Defect formation energy, maximum atomic spin moment, outward shift of the neighbours and density of states near the Fermi level across point defects in crystals that contain chromium

The defect formation energy, maximum atomic spin moment, outward shift of the neighbours and density of states near the Fermi level of 7 point defects in crystals that contain chromium were calculated with rev-vdW-DF2 in VASP and are gathered in the table that follows.

| crystal | crystal structure | defect | defect formation energy (eV) | max. spin moment of an atom (μB) | mean outward shift of neighbours (Å) | DOS within 0.4 eV of the Fermi level (states/eV per atom) |
|---|---|---|---|---|---|---|
| VCrTe2Se2 | P-6m2 | Te-on-Cr antisite, cell of 24 atoms | 3.498 | 1.2 | 0.21 | 0.726 |
| CrTe2 | P-3m1 | Te vacancy, cell of 26 atoms | 1.733 | 2.8 | 0.18 | 0.572 |
| CrTeSe | P3m1 | Te vacancy, cell of 26 atoms | 1.483 | 2.6 | 0.17 | 0.521 |
| TaCrS4 | P-6m2 | Cr-on-Ta antisite, cell of 24 atoms | 0.932 | 0.9 | -0.09 | 0.404 |
| CrWTe4 | P-6m2 | W-on-Te antisite (next to 3 Cr), cell of 24 atoms | 3.321 | 2.2 | 0.07 | 0.386 |
| CrMoTe4 | P-6m2 | Cr vacancy, cell of 23 atoms | 0.936 | 2.1 | 0.02 | 0.370 |
| CrPtSe4 | P-3m1 | Se-on-Cr antisite, cell of 24 atoms | 1.591 | 2.6 | 0.11 | 0.311 |

There is a broad tendency for the outward shift of the neighbours to follow the defect formation energy, so that a higher defect formation energy mostly comes with a larger outward shift of the neighbours. Among the crystals that break the pattern are the W-on-Te antisite in CrWTe4 and the Te vacancy in CrTeSe, where a higher defect formation energy for the W-on-Te antisite in CrWTe4 (3.321 eV against 1.483 eV) goes with a smaller outward shift of the neighbours (0.07 Å against 0.17 Å). At 3.498 eV, the defect formation energy of the Te-on-Cr antisite in VCrTe2Se2 is the highest listed, whereas that of the Cr-on-Ta antisite in TaCrS4, at 0.932 eV, is the lowest. The defects are neutral, and their energies refer to atoms exchanged with the pure elements.